Calculated with PBEsol in Quantum ESPRESSO, the work function and density of states near the Fermi level of 12 films that contain ruthenium are collected in the table below.

| crystal | crystal structure | film | work function (eV) | DOS within 0.2 eV of the Fermi level (states/eV per atom) |
|---|---|---|---|---|
| Ta2Nb6Ru(101) | – | 9 Å, Ta at the surface | 3.881 | 1.01 |
| Mg3Ru2(001) | P4_132 | 3.4 Å | 3.906 | 1.07 |
| HfRu(110) | CsCl type | 11.4 Å | 4.462 | 0.59 |
| RuMoSi(110) | half-Heusler | 4.1 Å | 4.486 | 0.91 |
| RuSn2(101) | I4/mcm | 6.4 Å | 4.491 | 0.70 |
| RuRe3(100) | Imm2 | 5.5 Å | 4.754 | 0.96 |
| CoIr2Ru(010) | Cm | 5.4 Å | 4.820 | 1.58 |
| IrRuSi4(11-20) | R-3m | 7.6 Å | 4.888 | 0.48 |
| Ni2CuRu2(001) | C2/m | 5.4 Å | 5.017 | 2.20 |
| CoNiCuRu(100) | I-4m2 | 5.3 Å | 5.051 | 1.82 |
| NiPt2RuSi4(110) | – | 9 Å, Ru at the surface | 5.061 | 0.35 |
| TiRuO4(100) | Cmmm | 12.9 Å | 5.813 | 0.68 |

At 5.813 eV, the work function of TiRuO4(100) is the largest in the set. That of Ta2Nb6Ru(101), 3.881 eV, is the smallest. No clear link between the work function and the density of states near the Fermi level appears among these crystals. With a work function of 4.820 eV for CoIr2Ru(010) and 4.888 eV for IrRuSi4(11-20), the two are almost alike in this respect, while their densities of states near the Fermi level of 1.58 states/eV per atom and 0.48 states/eV per atom differ clearly.